Crystals that contain oxygen: band gap, density and maximum zone-centre phonon frequency without LO shift

Listed below are 12 crystals that contain oxygen with their band gap, density and maximum zone-centre phonon frequency without LO shift. The values were calculated in VASP at the PBEsol level. Calculations with PBEsol usually give band gaps smaller than those measured.

```
crystal,band gap (eV),density (g/cm³),"max. phonon at Γ, no LO shift (cm⁻¹)"
CO2 (P3_221),6.077,3.4,1178
LuAlO3 (P3m1),3.026,7.3,747
Ba2ZrTiO6 (Amm2),2.705,6.1,702
YScV2O8 (I-4),2.431,4.6,824
HfSnO4 (Cmmm),2.290,8.1,769
Li2GaBiO4 (P-3m1),0.873,5.4,900
MoSnPbO6 (P312),0.751,6.7,718
Sn3PbO8 (Cmmm),0.163,7.5,708
RuO2 (rutile),0.000,7.2,717
NiO (P4_2/mnm),0.000,5.7,579
NbPbO3 (cubic perovskite),0.000,8.8,552
K2NbBiO6 (Pmm2),0.000,5.7,688
```

In most cases, a larger band gap went with a higher maximum zone-centre phonon frequency without LO shift. The tendency did not hold for LuAlO3 and Li2GaBiO4. LuAlO3 had a band gap of 3.026 eV and a maximum zone-centre phonon frequency without LO shift of 747 cm⁻¹, while Li2GaBiO4 had 0.873 eV and 900 cm⁻¹, so the larger band gap came with the lower maximum zone-centre phonon frequency without LO shift. Of the crystals in the table, 3 contain lead. Their band gap averaged 0.305 eV, whereas the others averaged 1.934 eV.